The defect formation energy, maximum shift of a host atom and outward shift of the neighbours in this table come from MACE-MPA-0 calculations in MACE and cover 9 point defects in crystals that contain nitrogen.

| crystal | crystal structure | defect | defect formation energy (eV) | max. shift of a host atom (Å) | mean outward shift of neighbours (Å) |
|---|---|---|---|---|---|
| Al3Ga2InN6 | P3m1 | Al vacancy (site 3 of 3), cell of 35 atoms | 8.2 | 0.5 | 0.4 |
| GaInN2 | P3m1 | Ga vacancy, cell of 35 atoms | 5.6 | 0.3 | 0.3 |
| Si2Ge3SnN8 | Pm | Sn-on-Si antisite (site 2 of 2), cell of 28 atoms | 4.1 | 0.5 | 0.2 |
| HfN | I4/mmm | N vacancy, +0.75% biaxial strain in the (001) plane, cell of 31 atoms | 3.2 | 0.0 | 0.0 |
| Nb6CN2 | P-3m1 | C vacancy, cell of 35 atoms | 2.3 | 0.0 | 0.0 |
| Y3Al2InN6 | P31m | N vacancy (next to 1 In and 3 Y), cell of 35 atoms | 2.1 | 0.3 | -0.1 |
| YScAl2N4 | R-3m | Y-on-Al antisite, cell of 32 atoms | 0.5 | 0.1 | 0.1 |
| La3Al3N2O6 | Cm | La-on-Al antisite (3-fold site), cell of 28 atoms | -0.5 | 0.5 | 0.2 |
| Al2PN | P3m1 | N-on-P antisite, cell of 36 atoms | -1.6 | 0.3 | -0.3 |

Of all entries, the Al vacancy in Al3Ga2InN6 has the largest outward shift of the neighbours, at 0.4 Å, and the N-on-P antisite in Al2PN has the smallest, at -0.3 Å. Where the outward shift of the neighbours is larger, the defect formation energy is usually higher too. The La-on-Al antisite in La3Al3N2O6 does not fit the trend. Compared with the N vacancy in HfN, its outward shift of the neighbours is larger (0.2 Å against 0.0 Å), while its defect formation energy is lower (-0.5 eV against 3.2 eV). All defects here are neutral. Their energies refer to exchanging atoms with the pure elements.